Computed band gap and effective electron mass of crystals that contain zinc

All 17 crystals that contain zinc in the table were calculated in GPAW 26.7.0 with PBEsol+D3(BJ), and the band gap and effective electron mass given are the resulting values. The crystal structures were relaxed beforehand with r2SCAN. Measured band gaps are usually larger than those calculated with PBEsol+D3(BJ).

```
crystal       structure  band gap (eV)  electron mass (mₑ)
Zn5HgTe6             Pm           0.66                0.06
ZnCdSe2            P3m1           0.60                0.07
Zn4SiSnO8         F-43m           1.37                0.24
ZnSiCl6              P3           1.84                1.18
ZnCd5Se3S3         P3m1           0.57                0.08
Zn4BeSe5            I-4           1.66                0.12
ZnGe2O3            C2/m           1.88                1.04
Zn2CdTe3         Cmc2_1           0.93                0.07
ZnCd3Se4             Pm           0.53                0.06
ZnIn2SnO6            R3           1.22                0.17
Mg2Zn2SiSnO8       Imm2           1.92                0.28
ZnSiCl6             P-3           1.84                1.28
ZnCdSeS            P3m1           0.68                0.10
ZnPb2O3            C2/m           1.81                0.72
MgZn2CdS4          P3m1           1.53                0.17
Zn5HgS6              Pm           1.23                0.14
ZnCd5SeS5          P31m           0.96                0.11
```

There is a general tendency here: where the band gap is larger, the effective electron mass is usually larger as well. Comparing Zn4BeSe5 and ZnIn2SnO6 shows an exception. The band gap is larger for Zn4BeSe5 (1.66 eV) than for ZnIn2SnO6 (1.22 eV). The effective electron mass, however, is smaller for Zn4BeSe5 (0.12 mₑ) than for ZnIn2SnO6 (0.17 mₑ). Averaged over the 4 entries that contain silicon, the effective electron mass comes to 0.74 mₑ, against 0.22 mₑ for the remaining crystals.